**Fermi velocity and density of states near the Fermi level of crystals of two elements**

Each row of the table is one of 6 crystals of two elements, and the columns give the Fermi velocity and density of states near the Fermi level. These values were obtained by calculation with HSE06 in the unnamed code. Before these calculations, the crystal structures had been relaxed with a different method, r2SCAN.

```
crystal  structure  mean Fermi velocity (×10⁵ m/s)  DOS within 0.2 eV of the Fermi level (states/eV per atom)
ThPb      I4_1/amd                            5.17                                                      0.689
ZnSe     rock salt                            3.98                                                      0.151
TiN      rock salt                            9.09                                                      0.329
AgPd          R-3m                            8.24                                                      0.343
ThPb        P4/mmm                            5.10                                                      0.289
TiN      NiAs type                            5.10                                                      0.247
```

- In this table, Fermi velocity and density of states near the Fermi level tend to move in the same direction, with a higher Fermi velocity in most cases pairing with a higher density of states near the Fermi level.
- TiN (rock salt) and ThPb (I4_1/amd) run against this tendency. TiN (rock salt) has the higher Fermi velocity of the two (9.09 ×10⁵ m/s and 5.17 ×10⁵ m/s), while its density of states near the Fermi level is lower (0.329 states/eV per atom and 0.689 states/eV per atom).
- The highest Fermi velocity belongs to TiN (rock salt) (9.09 ×10⁵ m/s), the lowest to ZnSe (3.98 ×10⁵ m/s).